For 8 films that contain selenium, the table gives the ionisation energy and band gap as calculated with HSE06@PBE. The calculations were run in GPAW. The crystal structures used here were relaxed beforehand with r2SCAN.

```
crystal	crystal structure	film	ionisation energy (eV)	band gap (eV)
MgSe(11-20)	wurtzite	10.5 Å	6.83	3.745
Zn3SeS2(11-20)	P3m1	5.8 Å	6.67	3.377
ZnSe(10-10)	P6_3mc	3.4 Å	6.49	3.168
Cd3SeS2(100)	Imm2	6.3 Å	6.41	2.519
Tl3AsSe2S(010)	Cm	4.8 Å	5.03	2.619
Pb3Se2S(11-20)	P-3m1	8.5 Å	5.02	1.748
ZrSe2(100)	Pca2_1	13.3 Å	4.56	1.736
BaSe(110)	rock salt	6.9 Å	4.08	1.903
```

The band gap ranges from 1.736 eV for ZrSe2(100) to 3.745 eV for MgSe(11-20). As a general tendency, the band gap and the ionisation energy rise together: crystals whose band gap is larger usually have a higher ionisation energy. Cd3SeS2(100) and Tl3AsSe2S(010) are one counterexample. The band gap of Tl3AsSe2S(010) (2.619 eV) is larger than that of Cd3SeS2(100) (2.519 eV), but the ionisation energy of Tl3AsSe2S(010) (5.03 eV) is lower than that of Cd3SeS2(100) (6.41 eV).